Calculations with VASP 6.6.1 at the revTPSS level furnish the net spin moment per atom, density of states near the Fermi level and degree of spin polarisation near the Fermi level of the 6 crystals that contain vanadium collected in the following table. The mean atomic mass depends only on the formula and is therefore not a calculated quantity.

```
crystal           mean atomic mass (u)  net moment per atom (μB)  DOS within 0.2 eV of the Fermi level (states/eV per atom)  degree of spin polarisation (%)
NbVN2 (P4/mmm)                      43                       0.3                                                        0.6                               30
TaVN2 (P4/mmm)                      65                       0.3                                                        0.5                               27
Ta2NbV2CrC4 (Pm)                    66                       0.1                                                        0.5                               21
HfVSiC (R3m)                        67                       0.1                                                        0.6                                1
VSn2 (P6_222)                       96                       0.3                                                        0.5                                9
VPb2 (P6_222)                      155                       0.5                                                        0.7                                4
```

The degree of spin polarisation near the Fermi level ranges from 1 % for HfVSiC to 30 % for NbVN2. The mean atomic mass and the degree of spin polarisation near the Fermi level broadly move in opposite directions: where the one is higher, the other is usually lower. Compare VSn2 with HfVSiC: the mean atomic mass is higher for VSn2 (96 u, against 67 u), whereas the degree of spin polarisation near the Fermi level is higher (9 %, against 1 %).